The maximum atomic spin moment and density of states near the Fermi level given below for 10 point defects in crystals that contain nickel come from calculations with AM05 in VASP. Each structure was first relaxed with PBEsol, and these calculations started from the result.

| crystal | crystal structure | defect | max. spin moment of an atom (μB) | DOS within 0.4 eV of the Fermi level (states/eV per atom) |
|---|---|---|---|---|
| FeNi3 | Cu3Au type | Bi-doped, cell of 32 atoms | 2.9 | 0.99 |
| FeNi6Pt | Fm-3m | Co-doped, cell of 32 atoms | 3.0 | 1.25 |
| NiGe | Pnma | 25% Fe | 0.8 | 0.39 |
| Co3Ni4Cu3 | P3m1 | 25% Pd | 1.8 | 0.95 |
| Mn3Ni2Si | Fd-3m | Si-on-Ni antisite, cell of 24 atoms | 3.2 | 0.81 |
| MnNiSb | half-Heusler | 12.5% Cu | 3.7 | 0.31 |
| Fe8Co3Ni | Pm-3m | In-doped, cell of 24 atoms | 2.7 | 0.89 |
| Ni5Pd3 | Pm | 16.7% Co | 1.9 | 1.59 |
| MnNiP | P-62m | 11.1% Se | 2.3 | 0.68 |
| Fe4Ni7Pt5 | P-4m2 | 20% Ag | 3.0 | 0.97 |

Across the table, the density of states near the Fermi level ranges from 0.31 states/eV per atom for MnNiSb with 12.5% Cu to 1.59 states/eV per atom for Ni5Pd3 with 16.7% Co. Within this table, the maximum atomic spin moment and the density of states near the Fermi level show no clear relation to each other. Taken as a group, the 3 crystals that contain manganese average 0.60 states/eV per atom in density of states near the Fermi level, against 1.00 states/eV per atom for all other entries.